With the unnamed code, the formation energy and mean nearest-neighbour distance were computed at the PBE level for 11 crystals that contain silicon, which are collected in the following table. No calculation is required for the mean atomic mass, which is fixed by the formula.

| crystal | mean atomic mass (u) | formation energy (eV/atom) | mean nearest-neighbour distance (Å) |
|---|---|---|---|
| Si3GeSn2 (F222) | 65.72 | 0.3207 | 2.657 |
| Co4Cu5Si3 (P-43m) | 53.14 | 0.1681 | 2.330 |
| Si9Sn5 (R3m) | 60.45 | 0.1516 | 2.475 |
| SiGe5Sn2 (Ima2) | 78.58 | 0.0756 | 2.532 |
| Co4SiGe3 (R3) | 60.21 | -0.2770 | 2.350 |
| HfTaSi2 (Pmmm) | 103.90 | -0.3275 | 2.656 |
| Co2PdRuSi8 (Pmm2) | 45.84 | -0.3609 | 2.341 |
| V4Co2Ni2Si3Ge (Fmm2) | 49.66 | -0.4036 | 2.340 |
| TaSi2 (P6_222) | 79.04 | -0.4786 | 2.583 |
| RuSi (CsCl type) | 64.58 | -0.6257 | 2.543 |
| Ba3SiSe (P3m1) | 103.81 | -0.7874 | 3.285 |

For most crystals in the table, a higher mean atomic mass is accompanied by a larger mean nearest-neighbour distance. Against this tendency, the mean nearest-neighbour distance of Co4Cu5Si3 (2.330 Å) is smaller than that of Co2PdRuSi8 (2.341 Å), even though the mean atomic mass of Co4Cu5Si3 (53.14 u) is higher than that of Co2PdRuSi8 (45.84 u). HfTaSi2 and Ba3SiSe have nearly the same mean atomic mass (103.90 u and 103.81 u), but clearly different values of the mean nearest-neighbour distance (2.656 Å and 3.285 Å).